### Table of densities of states near the Fermi level for crystals that contain cobalt

For 15 crystals that contain cobalt I ran vdW-DF2 calculations in SIESTA 5.4.2. The table shows the resulting densities of states near the Fermi level. The structures were relaxed beforehand with PBEsol, not with the method used for these values. The average atomic mass is fixed by the formula, so it doesn't depend on the calculations.

| crystal | structure | DOS within 0.2 eV of the Fermi level (states/eV per atom) | mean atomic mass (u) |
|---|---|---|---|
| CoNiSi4 | P4/mmm | 0.2 | 38.3 |
| CoNiSi2 | P2_1 | 0.4 | 43.4 |
| CoRuSi4 | P4/mmm | 0.4 | 45.4 |
| YCo2Si2 | I4/mmm | 0.5 | 52.6 |
| ZrCo2Si2 | I4/mmm | 0.5 | 53.1 |
| CoNiSiGe | Pmc2_1 | 0.3 | 54.6 |
| CoWSi4 | P4/mmm | 0.3 | 59.2 |
| Co3Ni2Ru | P3m1 | 1.1 | 65.9 |
| CoCuGe2 | Pmn2_1 | 0.4 | 66.9 |
| Co3Sn2S2 | R-3m | 0.4 | 68.3 |
| Co3Ag | P-6m2 | 0.9 | 71.2 |
| Co3Cu3Sn2 | Amm2 | 0.9 | 75.6 |
| FeCo2Ni4Au | Pmm2 | 1.0 | 75.7 |
| CoRh | NiAs type | 1.3 | 80.9 |
| Zr2InCoNi | Cmmm | 0.7 | 83.0 |

I get the highest density of states near the Fermi level for CoRh, 1.3 states/eV per atom, and the lowest density of states near the Fermi level for CoNiSi4, 0.2 states/eV per atom. In general, the density of states near the Fermi level and the mean atomic mass go up together here. Where the density of states near the Fermi level is higher, the mean atomic mass tends to be higher too.

It doesn't hold for every pair. For Co3Ni2Ru I get a density of states near the Fermi level of 1.1 states/eV per atom and a mean atomic mass of 65.9 u, for Zr2InCoNi a density of states near the Fermi level of 0.7 states/eV per atom and a mean atomic mass of 83.0 u, so Co3Ni2Ru has the higher density of states near the Fermi level but its mean atomic mass is lower. I also see this with CoNiSi2 compared to CoNiSiGe. The density of states near the Fermi level of CoNiSi2 is higher, 0.4 states/eV per atom against 0.3 states/eV per atom, while its mean atomic mass is lower, 43.4 u against 54.6 u. Averaged over the 7 crystals that contain silicon, the density of states near the Fermi level is 0.4 states/eV per atom. For the rest it is 0.8 states/eV per atom.